### Maximum atomic spin moment and volume per atom of crystals of space group P4/mmm

Quantum ESPRESSO calculations with PBEsol gave the maximum atomic spin moment and volume per atom of the 10 crystals of space group P4/mmm in the table.

```
crystal,max. spin moment of an atom (μB),volume per atom (Å³)
La2TiNiO6,0.1,11.515
La2HfNiO6,0.4,12.586
Ti2CoCu,0.4,13.228
BaRu3Pb2O9,0.8,12.316
BaTi3O6,1.0,11.664
La2CoGeO6,1.3,11.302
CoCu5,1.7,11.134
Sr2TiMnO6,2.3,11.313
Mn3NiP,3.7,14.319
Mn7Pd6Pt,3.9,14.401
```

The volume per atom is largest for Mn7Pd6Pt (14.401 Å³) and smallest for CoCu5 (11.134 Å³). No pattern connecting volume per atom and maximum atomic spin moment emerges from this table. The 6 crystals that contain oxygen have a mean volume per atom of 11.783 Å³, the others one of 13.271 Å³.